Comparison of gap between filled and empty levels and maximum atomic spin moment across point defects in crystals that contain oxygen

The table below lists the gap between filled and empty levels and maximum atomic spin moment of 7 point defects in crystals that contain oxygen, as calculated with r2SCAN in VASP.

| crystal | crystal structure | defect | gap between filled and empty levels (eV) | max. spin moment of an atom (μB) |
|---|---|---|---|---|
| MgMnTeO6 | P312 | Te interstitial, cell of 28 atoms | 0.168 | 2.59 |
| Tl2O | – | 25% N, sheet | 0.068 | 0.49 |
| Ta2O5 | Pmmn | 25% Pt | 0.000 | 0.48 |
| PbO2 | Pbcn | Al-doped, cell of 24 atoms | 0.000 | 0.43 |
| ScZnInO4 | R3m | In vacancy, cell of 27 atoms | 0.000 | 0.54 |
| Li14P2N6O3 | P-3 | Li vacancy (9-fold site), cell of 24 atoms | 0.000 | 0.15 |
| MgZn3Cd2O6 | Cm | Cd vacancy (site 1 of 2), cell of 35 atoms | 0.000 | 0.36 |

Of the crystals listed, the Te interstitial in MgMnTeO6 has the largest maximum atomic spin moment (2.59 μB), while the Li vacancy in Li14P2N6O3 has the smallest maximum atomic spin moment (0.15 μB). If the crystals are compared pairwise, the one with the larger maximum atomic spin moment mostly also has the larger gap between filled and empty levels. An exception to this is found in the In vacancy in ScZnInO4 and Tl2O with 25% N. The maximum atomic spin moment of the In vacancy in ScZnInO4 is larger (0.54 μB against 0.49 μB), yet its gap between filled and empty levels is smaller, at 0.000 eV compared with 0.068 eV.